## Calculated distance to the site's neighbours and change in volume per atom of point defects in crystals that contain zinc

The table below holds the distance to the site's neighbours and change in volume per atom for 10 point defects in crystals that contain zinc. All values are computed with PET-MAD-S 1.6 in UPET.

```
crystal	crystal structure	defect	mean distance to neighbours (Å)	change in volume (%)
ZnCuO2	P-4m2	25% Ga, +1% biaxial strain in the (001) plane	1.8619	0.69
ZnPbO2	P4/nmm	25% Al, +2% biaxial strain in the (001) plane	1.8990	1.22
ZnCdO2	R3m	25% Sn	2.1736	0.67
Mg3Zn4CdS8	Pm	12.5% Al	2.3026	0.17
ZnCd5Hg2Se8	Cm	As-doped, cell of 32 atoms	2.5585	-0.01
LiZnSb	P6_3mc	Cu-doped, cell of 24 atoms	2.6303	-1.46
Zn4Ni3Cu	I4/mmm	16.7% Ag, +1.6% biaxial strain in the (001) plane	2.6407	4.09
Zn5CdTe6	Cm	10% Li	2.6572	-0.06
ZnSnSb2	I-42d	25% Al	2.6810	-2.54
BaZn2	Imma	La-doped, cell of 24 atoms	3.6525	-10.23
```

Crystals with a larger distance to the site's neighbours mostly have a smaller change in volume per atom. Against this tendency, the change in volume per atom of Zn4Ni3Cu with 16.7% Ag (4.09 %) is larger than that of ZnCdO2 with 25% Sn (0.67 %), although Zn4Ni3Cu with 16.7% Ag has a larger distance to the site's neighbours (2.6407 Å against 2.1736 Å).